Maximum atomic spin moment and gap between filled and empty levels of point defects in crystals that contain phosphorus

For 7 point defects in crystals that contain phosphorus, maximum atomic spin moment and gap between filled and empty levels were calculated with PBE+D3(BJ), using Quantum ESPRESSO.

```
crystal      crystal structure                                     defect  max. spin moment of an atom (μB)  gap between filled and empty levels (eV)
AsPN2F4                     Cm                  C-doped, cell of 24 atoms                             0.375                                       1.1
PI3                        R-3                I vacancy, cell of 31 atoms                             0.394                                       0.7
AlB3P2N2                    Cm  B vacancy (site 1 of 3), cell of 31 atoms                             0.132                                       0.3
AlBPN                    P-6m2                 Zn-doped, cell of 36 atoms                             0.172                                       0.0
AlPS4                     P222  P vacancy (site 1 of 2), cell of 23 atoms                             0.089                                       0.0
GaBPN                    P-6m2                P vacancy, cell of 35 atoms                             0.082                                       0.0
Al2GaB3P3N3              P-62m                P vacancy, cell of 35 atoms                             0.074                                       0.0
```

Of all crystals here, the I vacancy in PI3 has the largest maximum atomic spin moment and the P vacancy in Al2GaB3P3N3 the smallest. Where the gap between filled and empty levels is larger, the maximum atomic spin moment is usually larger too. An exception: C-doped AsPN2F4 has a larger gap between filled and empty levels than the I vacancy in PI3 (1.1 eV against 0.7 eV), while its maximum atomic spin moment is smaller (0.375 μB against 0.394 μB). Averaged over the 4 crystals that contain boron, the maximum atomic spin moment is 0.115 μB. The remaining crystals average 0.286 μB.